This table collects LDA results for the maximum atomic spin moment and density of 8 crystals of four elements. I performed the calculations with CP2K 2026.2.

```
crystal             max. spin moment of an atom (μB)  density (g/cm³)
Mn2FeC6N6 (P-31m)                               4.61            2.873
MnBi2Te2Se2 (R-3m)                              4.53            7.718
Mn2CoNiP2 (Pmn2_1)                              2.62            7.548
NaVAgF6 (F-43m)                                 1.02            3.517
NaY2FeO6 (R-3)                                  2.43            5.335
ZnCo3NiCu3 (P-6m2)                              1.51            9.471
Cr2AlCuTe6 (R3)                                 3.16            6.811
InCuSn2O6 (Amm2)                                0.15            6.503
```

In these data, knowing the maximum atomic spin moment of a crystal says little about its density. A nearly identical maximum atomic spin moment (4.61 μB for Mn2FeC6N6, 4.53 μB for MnBi2Te2Se2) does not imply a similar density: the values are 2.873 g/cm³ and 7.718 g/cm³. At the upper end of the maximum atomic spin moment values lies Mn2FeC6N6 with 4.61 μB. At the lower end lies InCuSn2O6 with 0.15 μB. The mean maximum atomic spin moment is 3.92 μB for the 3 crystals that contain manganese and 1.65 μB for those that do not.